Tabulated are calculated effective hole mass, band gap and effective electron mass (r2SCAN, GPAW) for 13 crystals of space group I-4. Before these calculations, each structure was relaxed with PBEsol. Mean atomic masses derive from the chemical formulas, not from the calculations.

| crystal | hole mass (mₑ) | mean atomic mass (u) | band gap (eV) | electron mass (mₑ) |
|---|---|---|---|---|
| CaGaInTe4 | 0.5 | 105.00 | 0.983 | 0.263 |
| In2HgTe4 | 0.2 | 134.38 | 0.973 | 0.096 |
| Ga2HgTe4 | 0.2 | 121.49 | 1.132 | 0.278 |
| Al2HgTe4 | 0.3 | 109.28 | 1.507 | 0.283 |
| AlGaAg2S4 | 0.7 | 55.09 | 1.970 | 0.213 |
| Li2AlGaTe4 | 0.4 | 77.62 | 2.017 | 0.491 |
| BPSe4 | 0.4 | 59.61 | 1.255 | 0.851 |
| ZnGa2Te4 | 0.2 | 102.18 | 1.268 | 0.350 |
| Ga2CdS4 | 0.5 | 54.30 | 2.818 | 0.238 |
| BPS4 | 0.6 | 28.34 | 2.604 | 2.000 |
| ZnGa2S4 | 0.5 | 47.58 | 3.020 | 0.253 |
| Ga2HgS4 | 0.4 | 66.90 | 2.193 | 0.214 |
| AlInHgSe4 | 0.3 | 94.04 | 1.423 | 0.153 |

Among these crystals, ZnGa2S4 shows the largest band gap and In2HgTe4 the smallest, with 3.020 eV and 0.973 eV. Mean atomic mass and band gap tend to move in opposite directions across the table. Compared with BPSe4, Al2HgTe4 has a higher mean atomic mass, 109.28 u against 59.61 u, but a larger band gap, 1.507 eV against 1.255 eV. Down the group, the band gap falls at each step: Al2HgTe4 1.507 eV, Ga2HgTe4 1.132 eV, In2HgTe4 0.973 eV. Similar mean atomic mass (55.09 u for AlGaAg2S4, 54.30 u for Ga2CdS4) does not imply similar band gap here: 1.970 eV against 2.818 eV. Some of these crystals exist only on paper, and calculations of this kind do not show whether all can be made.